Films with (110) faces and their minimum direct gap, ionisation energy and surface energy

The table lists the minimum direct gap, ionisation energy and surface energy of 19 films with (110) faces. All values were calculated with PBE in Quantum ESPRESSO.

| crystal | crystal structure | film | minimum direct gap (eV) | ionisation energy (eV) | surface energy (J/m²) |
|---|---|---|---|---|---|
| BeSiN2(110) | I-42d | 5.8 Å | 3.07 | 6.24 | 2.35 |
| MgSiN2(110) | I-42d | 4.9 Å | 2.17 | 5.01 | 2.02 |
| Sc3In2N5(110) | I4/mmm | 4.6 Å | 0.56 | 4.09 | 0.91 |
| Sc2Si2O7(110) | C2/m | 5.1 Å | 3.66 | 6.92 | 0.90 |
| LaSO(110) | Cmce | 8.2 Å | 2.04 | 3.79 | 0.82 |
| TiO2(110) | C2/m | 10.7 Å | 2.83 | 7.29 | 0.57 |
| SiS2(110) | I-42d | 14.0 Å | 2.51 | 6.78 | 0.56 |
| In2AsP(110) | I-42d | 6.4 Å | 0.91 | 5.05 | 0.55 |
| GaSb(110) | zinc blende | 17.6 Å | 0.38 | 4.46 | 0.45 |
| InAs(110) | zinc blende | 8.7 Å | 0.77 | 4.90 | 0.44 |
| InSb(110) | zinc blende | 9.3 Å | 0.71 | 4.58 | 0.35 |
| NaCl(110) | rock salt | 18.1 Å | 4.32 | 6.27 | 0.32 |
| MgTe(110) | zinc blende | 11.5 Å | 2.46 | 5.78 | 0.31 |
| CdS(110) | zinc blende | 4.1 Å | 2.06 | 6.00 | 0.28 |
| LiAgF2(110) | I-42d | 9.2 Å | 1.89 | 6.24 | 0.28 |
| ZnTe(110) | zinc blende | 6.6 Å | 1.79 | 5.24 | 0.26 |
| PbTe(110) | rock salt | 9.3 Å | 1.04 | 4.80 | 0.23 |
| K2IBr(110) | P4/mmm | 14.8 Å | 3.29 | 5.25 | 0.12 |
| CsI(110) | CsCl type | 6.6 Å | 3.42 | 5.03 | 0.10 |

At 4.32 eV, the minimum direct gap of NaCl(110) is the largest in the set. The minimum direct gap of GaSb(110) is the smallest, at 0.38 eV. The ionisation energy tends to be higher in crystals whose minimum direct gap is larger. For CsI(110) and LiAgF2(110) the order is not as expected. CsI(110) has a larger minimum direct gap (3.42 eV against 1.89 eV) and a lower ionisation energy (5.03 eV against 6.24 eV). The minimum direct gap of LaSO(110) (2.04 eV) is close to that of CdS(110) (2.06 eV). The ionisation energy, however, is 3.79 eV for LaSO(110) and 6.00 eV for CdS(110). For the 4 crystals that contain indium, the mean minimum direct gap is 0.74 eV, against 2.46 eV for the rest.